Using SevenNet-l3i5 as implemented in SevenNet, we obtain the elastic constant C11, elastic constant C13 and volume per atom of 8 crystals that contain gadolinium, shown in the table. The calculations do not produce the mean atomic mass, which follows from the chemical formula.

| crystal | structure | mean atomic mass (u) | C11 (GPa) | C13 (GPa) | volume per atom (Å³) |
|---|---|---|---|---|---|
| Gd2BiN | P4/nmm | 134.37 | 74 | 34 | 23.88 |
| LaGd2YO6 | P3m1 | 63.83 | 214 | 87 | 14.88 |
| GdPdRuSi2 | I-4m2 | 84.18 | 192 | 116 | 17.06 |
| GdGaO3 | R3c | 54.99 | 282 | 71 | 11.83 |
| Gd2O3 | P-4m2 | 72.50 | 187 | 59 | 16.64 |
| KGdSeO | R3m | 72.83 | 92 | 18 | 22.77 |
| GdFeCoGe2 | I-4m2 | 83.46 | 183 | 98 | 16.22 |
| GdInO3 | P-3m1 | 64.01 | 178 | 95 | 13.63 |

The data show a broad trend in which the elastic constant C11 is lower where the volume per atom is larger. Compared with GdInO3, GdPdRuSi2 has a larger volume per atom (17.06 Å³ against 13.63 Å³) but a higher elastic constant C11 (192 GPa against 178 GPa), contrary to the trend. With 282 GPa, GdGaO3 tops the table in elastic constant C11, and Gd2BiN comes last with 74 GPa.

Some of these crystals exist only on paper, and calculations of this kind do not tell whether the others can be made.